Molybdenum-doped crystals that contain nickel and their calculated density of states near the Fermi level, change in volume per atom, substitution energy and distance to the site's neighbours

In a series of unnamed-code calculations with PBEsol, the density of states near the Fermi level, change in volume per atom, substitution energy and distance to the site's neighbours were determined for 7 molybdenum-doped crystals that contain nickel, and the table summarizes the outcome.

| crystal | crystal structure | defect | DOS within 0.4 eV of the Fermi level (states/eV per atom) | change in volume (%) | substitution energy (eV) | mean distance to neighbours (Å) |
|---|---|---|---|---|---|---|
| Ti6Ni16Ge7 | Fm-3m | Mo-doped, cell of 29 atoms | 0.7 | -0.3 | 1.6 | 2.9006 |
| NbNi3 | Pmmn | Mo-doped, cell of 32 atoms | 0.7 | -0.5 | 0.8 | 2.5454 |
| FeNi3B4 | Pm | Mo-doped, cell of 32 atoms | 0.4 | 2.5 | 0.5 | 2.2024 |
| V3Ni | Pm-3n | Mo-doped, cell of 32 atoms | 1.3 | 0.7 | 0.3 | 2.7041 |
| Nb2Ni | I4/mcm | Mo-doped, cell of 24 atoms | 1.1 | -0.6 | 0.3 | 2.9492 |
| Fe2Co3Ni3 | P-4m2 | Mo-doped, cell of 32 atoms | 0.9 | 0.7 | 0.2 | 2.4937 |
| MnNi3 | Cu3Au type | Mo-doped, cell of 32 atoms | 1.0 | 1.0 | -0.1 | 2.4881 |

Of all the crystals listed, Mo-doped FeNi3B4 shows the largest change in volume per atom (2.5 %) and Mo-doped Nb2Ni the smallest (-0.6 %). As a rule, though not without exceptions, the crystals with a larger change in volume per atom are those with a smaller distance to the site's neighbours. An exception to the trend appears when Mo-doped Ti6Ni16Ge7 is compared with Mo-doped NbNi3. The change in volume per atom of Mo-doped Ti6Ni16Ge7, -0.3 %, is larger than that of Mo-doped NbNi3, -0.5 %, and still its distance to the site's neighbours is larger, 2.9006 Å against 2.5454 Å.

Energies of the defects are given for neutral defects and for exchange of atoms with the pure elements.